Calculated volume per atom, maximum zone-centre phonon frequency without LO shift and minimum optical phonon frequency of 10 crystals that contain boron. Method PBE, program SIESTA.

| crystal | volume per atom (Å³) | max. phonon at Γ, no LO shift (cm⁻¹) | min. optical phonon at Γ (cm⁻¹) |
|---|---|---|---|
| GaBO3 (R-3c) | 8.975 | 1227.4 | 198.80 |
| Li3InB (Pm-3m) | 16.646 | 620.8 | -65.56 |
| ScBN2 (P-4m2) | 9.854 | 777.5 | 197.99 |
| LaB6 (Pm-3m) | 10.420 | 1300.3 | 152.05 |
| ScBO3 (R-3c) | 10.194 | 1213.5 | 176.98 |
| Sr2BIN2 (R-3m) | 23.850 | 1721.8 | 51.09 |
| Mg3InB (Pm-3m) | 20.224 | 539.0 | 113.96 |
| LuB2 (P6/mmm) | 11.168 | 698.8 | 358.83 |
| GaBP2 (P-4m2) | 16.170 | 689.9 | 88.34 |
| InBP2 (R-3m) | 16.223 | 395.6 | -27.34 |

- Minimum optical phonon frequency tends to fall as volume per atom rises in this table.
- An exception is Sr2BIN2: its volume per atom is larger than that of Li3InB (23.850 Å³ against 16.646 Å³), yet its minimum optical phonon frequency is higher (51.09 cm⁻¹ against -65.56 cm⁻¹).
- Averaged over the 3 crystals that contain indium, minimum optical phonon frequency is 7.02 cm⁻¹. The remaining crystals average 174.87 cm⁻¹.
- Minimum optical phonon frequency ranges from -65.56 cm⁻¹ for Li3InB to 358.83 cm⁻¹ for LuB2.

With PBE, volumes usually come out a little above measured values, and densities a little below. Negative values below are imaginary phonon frequencies and indicate that this form of the structure is not stable.